What the table holds is the distance to the site's neighbours and change in volume per atom of 14 point defects in crystals that contain indium, and every value comes from a MACE-MPA-0 calculation run in MACE 0.3.16.

```
crystal	crystal structure	defect	mean distance to neighbours (Å)	change in volume (%)
MgAlInO4	R3m	Hg-doped, cell of 28 atoms	2.2151	4.8
In2CS	R3m	14.3% As	2.6374	4.0
Sc3InO	Pm-3m	P-doped, cell of 35 atoms	2.4136	3.9
InAlN2	Cm	S-doped, cell of 36 atoms	2.4123	3.4
GaInSb2	P-4m2	12.5% Sn	2.8760	1.5
Sc5InN6	Cmmm	C-doped, cell of 24 atoms	2.2929	1.2
In6Ni5Ag	Pmmm	16.7% Cd	2.7415	0.2
Al2In2Sb3P	Pmm2	25% Sn	2.8367	0.1
GaIn2Te2Se	P3m1	Si-doped, cell of 24 atoms	2.8181	-0.2
Sc3InN4	P4/mmm	O-doped, −2.4% biaxial strain in the (001) plane, cell of 32 atoms	2.2995	-0.2
AlGaInP3	P3m1	S-doped, cell of 24 atoms	2.5704	-0.4
Ga2InSb2As	I-4m2	Hf-doped, cell of 30 atoms	2.7668	-0.4
GaInN2	R-3m	Mg-doped, cell of 28 atoms	2.2952	-2.1
In2SbAs	P-4m2	12.5% Zn	2.6182	-3.1
```

Sorting these crystals by distance to the site's neighbours tells us nothing clear about their change in volume per atom. Nothing in the table has a distance to the site's neighbours above that of GaInSb2 with 12.5% Sn, 2.8760 Å, or below that of Hg-doped MgAlInO4, 2.2151 Å.